The lattice parameter a and density given here for 7 crystals of space group P2_13 that contain germanium came from PET-MAD-S 1.6 calculations run in UPET. The mean atomic mass was worked out from the formula and was not part of the computed results.

| crystal | a (Å) | mean atomic mass (u) | density (g/cm³) |
|---|---|---|---|
| BaPtGe | 6.81 | 135 | 8.52 |
| MoGe | 4.97 | 84 | 9.10 |
| CoGe | 4.57 | 66 | 9.16 |
| RuGe | 4.87 | 87 | 9.99 |
| PtGe | 5.09 | 134 | 13.48 |
| WGe | 4.97 | 128 | 13.88 |
| OsGe | 4.91 | 131 | 14.72 |

Where the lattice parameter a was larger, the mean atomic mass was mostly higher too. An example that did not follow was MoGe against OsGe. The lattice parameter a was 4.97 Å for MoGe and 4.91 Å for OsGe, yet the mean atomic mass of MoGe (84 u) was lower than that of OsGe (131 u). The lattice parameter a was about the same for MoGe (4.97 Å) and OsGe (4.91 Å), while the mean atomic mass was not: 84 u for MoGe, 131 u for OsGe. The lattice parameter a ranged from 4.57 Å for CoGe to 6.81 Å for BaPtGe.